## Elastic constant C12, volume per atom and Young's modulus for crystals that contain zirconium

Below you will find 9 crystals that contain zirconium, each with its elastic constant C12, volume per atom and Young's modulus. These numbers were calculated, not measured: the method is GFN1-xTB, and the program is tblite 0.8.0.

| crystal | structure | C12 (GPa) | volume per atom (Å³) | Young's modulus (GPa) |
|---|---|---|---|---|
| ZrW3Se8 | P-6m2 | 38 | 20.1 | 69.5 |
| ZrW3Se5S3 | P3m1 | 43 | 19.2 | 74.0 |
| ZrWSe4 | P-6m2 | 45 | 21.3 | 52.9 |
| ZrS2 | fluorite | 45 | 20.4 | 77.7 |
| ZrWSe3S | P3m1 | 47 | 20.8 | 55.5 |
| Zr2CuSe4 | spinel | 58 | 23.3 | 60.3 |
| Zr2AuSe4 | spinel | 68 | 24.2 | 44.8 |
| ZrSi3Ge3C | P3m1 | 69 | 20.9 | 78.2 |
| ZrTi4N5 | R-3m | 165 | 9.3 | 307.7 |

There is a tendency here: a higher Young's modulus usually goes along with a smaller volume per atom. The trend is not followed by ZrSi3Ge3C and ZrW3Se8. The Young's modulus of ZrSi3Ge3C is higher (78.2 GPa, against 69.5 GPa for ZrW3Se8), while the volume per atom of ZrSi3Ge3C, at 20.9 Å³, is larger than the 20.1 Å³ of ZrW3Se8. The volume per atom runs from 9.3 Å³ for ZrTi4N5 up to 24.2 Å³ for Zr2AuSe4.